Consider 11 cadmium vacancies. For each of them, maximum gap near the Fermi level, outward shift of the neighbours and maximum shift of a host atom were calculated with PBEsol, using Quantum ESPRESSO 7.5, and the results are collected in the table.

| crystal | crystal structure | defect | max. gap near the Fermi level (eV) | mean outward shift of neighbours (Å) | max. shift of a host atom (Å) |
|---|---|---|---|---|---|
| ZrCdN2 | R-3m | Cd vacancy, cell of 27 atoms | 1.80 | 0.07 | 0.1 |
| MgZnCdO3 | P3m1 | Cd vacancy, cell of 23 atoms | 1.39 | 0.09 | 0.1 |
| Cd4Te2SeS | R3m | Cd vacancy (next to 1 S and 3 Se), cell of 31 atoms | 0.46 | -0.14 | 0.2 |
| BaCdPF | P4/nmm | Cd vacancy, cell of 31 atoms | 1.22 | 0.04 | 0.2 |
| Cd2HgS3 | P3m1 | Cd vacancy (site 1 of 4), cell of 35 atoms | 0.39 | -0.13 | 0.2 |
| CdSe | wurtzite | Cd vacancy, cell of 35 atoms | 0.63 | -0.21 | 0.2 |
| CdP2 | Pna2_1 | Cd vacancy, cell of 23 atoms | 1.22 | -0.17 | 0.3 |
| ZnCd2SeS2 | P3m1 | Cd vacancy (next to 1 S and 3 Se), cell of 23 atoms | 0.93 | -0.28 | 0.3 |
| MgZnCd3Te5 | Cm | Cd vacancy (site 2 of 3), cell of 29 atoms | 1.04 | -0.31 | 0.3 |
| Cd2TeSe | P-4m2 | Cd vacancy, cell of 31 atoms | 0.51 | -0.27 | 0.4 |
| Mg2Cd2Te3S | Pmm2 | Cd vacancy (next to 4 Te), cell of 31 atoms | 1.01 | -0.38 | 0.4 |

Next, set outward shift of the neighbours against maximum shift of a host atom. On the whole, the crystals with a larger outward shift of the neighbours are those with a smaller maximum shift of a host atom. Against the tendency, the Cd vacancy in Cd2TeSe combines a larger outward shift of the neighbours than the Cd vacancy in MgZnCd3Te5 (-0.27 Å against -0.31 Å) with a maximum shift of a host atom that is larger (0.4 Å against 0.3 Å).